### Crystals of three elements: density and volume per atom

For 9 crystals of three elements, the density and volume per atom were calculated with PET-OMat-S in UPET 0.3.1 and are given in the table.

```
crystal	density (g/cm³)	volume per atom (Å³)
Pb3SeS2 (I4/mmm)	7.53	28.1
Fe2SiSn (P-6m2)	7.09	15.1
HfSiO4 (I4_1/a)	7.58	9.9
CrCoSi2 (P2_1)	5.99	11.6
ScTaO4 (I-4m2)	5.94	13.5
CaGa2P2 (R-3m)	3.74	21.5
Al13Co2Sn (Amm2)	3.79	16.1
NaHO (Cmcm)	1.97	11.3
TiAlRu6 (Pmm2)	10.03	14.1
```

Of all entries, Pb3SeS2 has the largest volume per atom, at 28.1 Å³, and HfSiO4 the smallest, at 9.9 Å³. No clear link between volume per atom and density appears here. Density equals mean atomic mass over volume per atom. In units of u and Å³ this ratio must be multiplied by 1.6605 to give g/cm³.